For 7 crystals that contain aluminium we calculated the density of states near the Fermi level, net spin moment per atom and density with PBE, using VASP 6.6.1, and the results are collected in the following table. Since PBE usually overestimates volumes a little, the densities obtained from it are usually slightly lower than measured.

| crystal | DOS within 0.2 eV of the Fermi level (states/eV per atom) | net moment per atom (μB) | density (g/cm³) |
|---|---|---|---|
| Gd2AlCo2As (P4mm) | 0.8 | 2.319 | 7.828 |
| MnAl2Ag (P4/mmm) | 0.5 | 0.508 | 6.062 |
| AlFe6PN2 (I-42m) | 0.6 | 0.475 | 6.857 |
| Al2Co (P-3m1) | 0.8 | 0.460 | 4.422 |
| TiAl4Co2Mo (Pmm2) | 0.9 | 0.231 | 5.395 |
| RbAlCuN2 (P-4m2) | 0.5 | 0.138 | 3.926 |
| Sc2AlFeO6 (Fm-3m) | 0.4 | 0.100 | 4.562 |

The net spin moment per atom and the density mostly rise together here. The tendency does not hold everywhere. Compare MnAl2Ag and AlFe6PN2: the net spin moment per atom is 0.508 μB for MnAl2Ag and 0.475 μB for AlFe6PN2, while the density is 6.062 g/cm³ for MnAl2Ag and 6.857 g/cm³ for AlFe6PN2, so the density of MnAl2Ag is lower. Of the crystals in the table, Gd2AlCo2As has the largest net spin moment per atom, at 2.319 μB, and Sc2AlFeO6 has the smallest net spin moment per atom, at 0.100 μB.